Here we look at 13 crystals that contain cobalt. Their Fermi velocity, volume per atom and maximum zone-centre phonon frequency without LO shift were calculated with PBEsol, using GPAW 26.7.0, and are collected in the table.

| crystal | mean Fermi velocity (×10⁵ m/s) | volume per atom (Å³) | max. phonon at Γ, no LO shift (cm⁻¹) |
|---|---|---|---|
| CrBe2Co (Heusler) | 3.331 | 9.3 | 560.42 |
| TaCo2Ag (P4/mmm) | 4.213 | 13.2 | 264.61 |
| AlCoCuRh (F-43m) | 2.445 | 12.2 | 322.93 |
| Al2CoPt (P4/mmm) | 5.739 | 12.9 | 414.47 |
| AlCoCuIr (F-43m) | 2.717 | 12.3 | 333.90 |
| CoNiSn2 (P4/mmm) | 3.683 | 15.2 | 187.75 |
| Al2Co (P-3m1) | 4.585 | 13.4 | 350.75 |
| ZrInFeCo (F-43m) | 2.167 | 14.7 | 229.90 |
| TaCoRhRu (Pmmm) | 3.795 | 13.5 | 231.89 |
| BeCoNiGe (F-43m) | 3.836 | 10.3 | 374.88 |
| Co2AgIr (P4/mmm) | 3.222 | 13.0 | 244.67 |
| TiCo2Ir (P4/mmm) | 3.056 | 12.1 | 272.29 |
| CoB (NiAs type) | 5.219 | 8.0 | 766.10 |

Of the crystals in the table, CoB has the highest maximum zone-centre phonon frequency without LO shift, 766.10 cm⁻¹, and CoNiSn2 the lowest, 187.75 cm⁻¹. On the whole, the maximum zone-centre phonon frequency without LO shift decreases as the volume per atom increases. A case that runs against it is Al2CoPt, whose volume per atom of 12.9 Å³ exceeds the 12.1 Å³ of TiCo2Ir, while its maximum zone-centre phonon frequency without LO shift of 414.47 cm⁻¹ is higher than the value for TiCo2Ir, 272.29 cm⁻¹. Another exception is found when we compare Al2Co with AlCoCuRh. The volume per atom of Al2Co is larger, 13.4 Å³ against 12.2 Å³, but its maximum zone-centre phonon frequency without LO shift is higher: 350.75 cm⁻¹ for Al2Co and 322.93 cm⁻¹ for AlCoCuRh.